This table gives calculated volume per atom and effective hole mass for 9 crystals that contain antimony. All values come from PBE+D3(BJ) calculations that we run in VASP.

| crystal | structure | volume per atom (Å³) | hole mass (mₑ) |
|---|---|---|---|
| AgSbH4O4 | P2/m | 10.838 | 1.6 |
| BiSb3Br4O4 | I4mm | 20.114 | 0.9 |
| Cd2SbPS6 | Cm | 22.753 | 0.8 |
| SbSeS | C2/m | 24.120 | 0.4 |
| Sb4Se3S3 | Pmc2_1 | 24.651 | 0.6 |
| Bi2Sb2Se3S3 | Cm | 25.893 | 0.5 |
| Bi2Sb2TeSe2S3 | Cm | 26.256 | 0.3 |
| Bi3SbTe3Se3 | Pm | 30.391 | 0.1 |
| Bi5SbTe5Se4 | P3m1 | 30.729 | 0.1 |

The mean effective hole mass is 0.3 mₑ for the 6 crystals that contain selenium, compared with 1.1 mₑ for the rest of the table. Crystals with a larger effective hole mass tend to have a smaller volume per atom. The trend breaks for Sb4Se3S3 and SbSeS. Although the effective hole mass of Sb4Se3S3 is larger (0.6 mₑ, compared with 0.4 mₑ for SbSeS), the volume per atom of Sb4Se3S3 is larger (24.651 Å³, compared with 24.120 Å³).